### The minimum optical phonon frequency, volume per atom and shear modulus of crystals of two elements from calculation

For 12 crystals of two elements, the table gives the minimum optical phonon frequency, volume per atom and shear modulus as calculated with PBE in CP2K.

| crystal | min. optical phonon at Γ (cm⁻¹) | volume per atom (Å³) | shear modulus (GPa) |
|---|---|---|---|
| SiGe (Cm) | 90.74 | 22.1 | 55.8 |
| Si7Ge (P-43m) | 120.54 | 20.8 | 62.1 |
| CaPd2 (cubic Laves) | 65.63 | 19.6 | 37.3 |
| CdO (P4_2/mnm) | 32.91 | 18.0 | 16.6 |
| TaW (Cmmm) | 138.08 | 16.9 | 76.9 |
| TaGe2 (P6_222) | 72.94 | 16.5 | 102.1 |
| TaW5 (Cmmm) | 65.51 | 16.3 | 134.3 |
| TiMo3 (Pm-3n) | 115.41 | 16.1 | 62.8 |
| Ru3Sb (Pmmn) | 84.36 | 15.6 | 68.1 |
| ReGe2 (I4/mmm) | 142.21 | 15.4 | 86.0 |
| CeO2 (fluorite) | 285.83 | 13.7 | 65.9 |
| BN (wurtzite) | 475.15 | 6.0 | 381.9 |

The crystals with a larger volume per atom mostly have a lower shear modulus. TaGe2 runs against this tendency: its volume per atom is larger than that of CeO2 (16.5 Å³ vs. 13.7 Å³), but its shear modulus is higher (102.1 GPa vs. 65.9 GPa). Of all entries, BN has the highest shear modulus and CdO the lowest shear modulus, with 381.9 GPa and 16.6 GPa.